# Table of longitudinal speed of sound, basal-plane product of resistivity and mean free path, basal-plane Drude plasma energy and elastic constant C13 for crystals that contain nitrogen

We list 19 crystals that contain nitrogen in the table below. Each row shows the longitudinal speed of sound, basal-plane product of resistivity and mean free path, basal-plane Drude plasma energy and elastic constant C13 of one crystal. These values were computed with r2SCAN in the unnamed code.

| crystal | longitudinal speed of sound (km/s) | basal-plane product of resistivity and mean free path (×10⁻¹⁶ Ω m²) | basal-plane Drude plasma energy (eV) | C13 (GPa) |
|---|---|---|---|---|
| HfRuN (P3m1) | 4.947 | 13.92 | 3.8 | 149.5 |
| Nb3CN2 (I4/mmm) | 7.986 | 4.90 | 9.3 | 109.0 |
| ZrMoN (P3m1) | 6.856 | 14.53 | 4.4 | 140.2 |
| HfNbN (P3m1) | 5.964 | 32.60 | 2.6 | 122.8 |
| Hf2TiC2N (P3m1) | 6.961 | 12.77 | 5.4 | 121.8 |
| ZrHfCN (P3m1) | 6.701 | 22.55 | 3.7 | 91.2 |
| TaVN (P3m1) | 6.248 | 10.08 | 5.1 | 185.3 |
| HfNbCN (P4/mmm) | 7.095 | 7.63 | 7.6 | 129.8 |
| TiMoN (I4_1md) | 7.054 | 11.96 | 3.5 | 149.8 |
| Ta2MoN3 (P-6) | 6.370 | 12.42 | 4.2 | 188.3 |
| TaMoN (R3m) | 5.431 | 10.60 | 4.3 | 236.7 |
| ZrHf2CN2 (P3m1) | 6.664 | 9.30 | 6.9 | 148.6 |
| Hf2NbCN2 (P3m1) | 6.633 | 7.92 | 7.1 | 173.4 |
| ZrHf2C2N (P-3m1) | 6.829 | 13.53 | 5.8 | 120.7 |
| Ti2NbCN2 (I4/mmm) | 9.562 | 6.54 | 7.4 | 121.5 |
| Zr2HfN3 (I4/mmm) | 7.140 | 7.24 | 8.1 | 119.3 |
| Hf2TaC2N (P-3m1) | 6.358 | 10.98 | 6.2 | 167.3 |
| TiNb2CN2 (P-6m2) | 8.439 | 8.41 | 4.3 | 107.5 |
| TaNb2CN2 (P-6m2) | 7.587 | 10.27 | 4.7 | 123.6 |

In most cases, the crystal with the higher longitudinal speed of sound has the lower elastic constant C13. TaNb2CN2 and ZrHfCN form an exception. TaNb2CN2 has the higher longitudinal speed of sound of the two, with 7.587 km/s against 6.701 km/s. Its elastic constant C13, however, is higher, with 123.6 GPa against 91.2 GPa. Consider the 5 crystals that contain tantalum. Their elastic constant C13 has a mean of 180.2 GPa. The other crystals have a mean elastic constant C13 of 128.9 GPa.